# Point defects in crystals that contain oxygen: change in volume per atom and gap between filled and empty levels

Here we have 10 point defects in crystals that contain oxygen, and for each one the table lists the change in volume per atom and gap between filled and empty levels, which we calculated with r2SCAN in the unnamed plane-wave code.

\begin{tabular}{lrrrr}
\hline
crystal & crystal structure & defect & change in volume (\%) & gap between filled and empty levels (eV) \\
\hline
ZnWO4 & P2/c & Cd-doped, cell of 24 atoms & 3.72 & 3.4 \\
SnO2 & P4\_2/mnm & Ti-doped, cell of 24 atoms & -1.68 & 2.3 \\
CdSnO3 & R-3 & F-doped, cell of 40 atoms & 1.54 & 0.0 \\
CaTiGeO5 & C2/c & Ta-doped, cell of 32 atoms & 1.43 & 0.1 \\
In2Si2O7 & C2/m & Hf-doped, cell of 33 atoms & 1.34 & 0.0 \\
Zr3GeO8 & Cmmm & Cl-doped, cell of 24 atoms & 4.99 & 0.0 \\
AlGaO3 & R3c & 12.5\% Si & 0.78 & 0.0 \\
Hf2SiGeO8 & I-4 & Sb-doped, cell of 60 atoms & 2.31 & 0.0 \\
SrZrO3 & Pnma & Ta-doped, cell of 40 atoms & -0.73 & 0.0 \\
GaInCu2O4 & Pmma & Hg-doped, cell of 32 atoms & 4.15 & 0.0 \\
\hline
\end{tabular}

The change in volume per atom spans from −1.68 % for Ti-doped SnO2 up to 4.99 % for Cl-doped Zr3GeO8. Knowing the change in volume per atom of a crystal in this table doesn't really tell you much about its gap between filled and empty levels.